# Crystals of space group R-3: volume per atom, maximum zone-centre phonon frequency without LO shift and band gap

For 6 crystals of space group R-3, the table gives the volume per atom, maximum zone-centre phonon frequency without LO shift and band gap as calculated with PBE in VASP 6.6.1. The mean atomic mass requires no calculation beyond the formula.

| crystal | volume per atom (Å³) | max. phonon at Γ, no LO shift (cm⁻¹) | band gap (eV) | mean atomic mass (u) |
|---|---|---|---|---|
| In2S3 | 23.863 | 306.84 | 0.34 | 65.2 |
| Si | 18.209 | 470.21 | 0.00 | 28.1 |
| La2TiSnO6 | 14.846 | 602.80 | 1.38 | 54.0 |
| LiPF6 | 11.766 | 773.47 | 7.53 | 19.0 |
| GeSn3O8 | 10.888 | 637.29 | 0.57 | 46.4 |
| Li8PbO6 | 9.530 | 591.21 | 2.34 | 23.9 |

In most cases, a crystal whose band gap is larger also has a higher maximum zone-centre phonon frequency without LO shift. Li8PbO6 and GeSn3O8 run against this tendency. Li8PbO6 has the larger band gap, 2.34 eV against 0.57 eV, but its maximum zone-centre phonon frequency without LO shift, 591.21 cm⁻¹, is lower than the 637.29 cm⁻¹ of GeSn3O8. The band gap ranges from 0.00 eV for Si to 7.53 eV for LiPF6.